A table of density and mean nearest-neighbour distance for crystals of space group R3m that contain selenium

The table below gives the density and mean nearest-neighbour distance for 10 crystals of space group R3m that contain selenium. All numbers come from AM05 calculations run in VASP 6.6.1.

```
crystal   density (g/cm³)  mean nearest-neighbour distance (Å)
Pb7Se3S4             7.99                                 2.98
CdPbTeSe             7.84                                 2.96
InTlSeS              7.09                                 2.82
Hg4Te3Se             7.81                                 2.77
InAgSeS              6.76                                 2.71
GaTlSeS              7.14                                 2.69
GeSe                 5.71                                 2.65
ZnCdSe2              5.46                                 2.51
VCu3Se3S             5.11                                 2.27
VCu3SeS3             4.41                                 2.24
```

The table spans values of the density from 4.41 g/cm³ to 7.99 g/cm³. The top value is found for Pb7Se3S4. The bottom value is found for VCu3SeS3. Most crystals with a higher density also show a larger mean nearest-neighbour distance. This does not have to hold for every pair. The trend does not hold for Hg4Te3Se and InTlSeS. Hg4Te3Se has a density of 7.81 g/cm³, while InTlSeS has 7.09 g/cm³. However, Hg4Te3Se has a mean nearest-neighbour distance of 2.77 Å, which is smaller than the 2.82 Å of InTlSeS.